Crystals of the Cu3Au type: lattice parameter a and Debye temperature

Listed below are 15 crystals of the Cu3Au type with their lattice parameter a and Debye temperature, as obtained from PET-OMAD-S calculations in UPET 0.3.1.

| crystal | a (Å) | elastic Debye temperature (K) |
|---|---|---|
| TaCo3 | 3.5882 | 494.3 |
| Cu3Ir | 3.6415 | 323.5 |
| Pd3Rh | 3.8502 | 332.4 |
| Pd3Ir | 3.8541 | 346.2 |
| TiPd3 | 3.8670 | 412.4 |
| InPd3 | 3.9696 | 258.6 |
| ZnAg3 | 3.9903 | 254.9 |
| Ti3Al | 4.0085 | 421.2 |
| MgAg3 | 4.0760 | 268.9 |
| Mg3Hg | 4.3617 | 204.5 |
| YSn3 | 4.6456 | 128.4 |
| LiLa3 | 4.9768 | 137.0 |
| LaY3 | 5.0350 | 174.5 |
| SrLa3 | 5.3083 | 114.9 |
| SrCa3 | 5.5673 | 188.3 |

Across the table, the Debye temperature ranges from 114.9 K for SrLa3 to 494.3 K for TaCo3. The table shows a tendency for the lattice parameter a to be smaller in crystals whose Debye temperature is higher. The tendency does not hold in every case. Compare Ti3Al and Cu3Ir: the former has the higher Debye temperature (421.2 K against 323.5 K), but its lattice parameter a is larger (4.0085 Å against 3.6415 Å).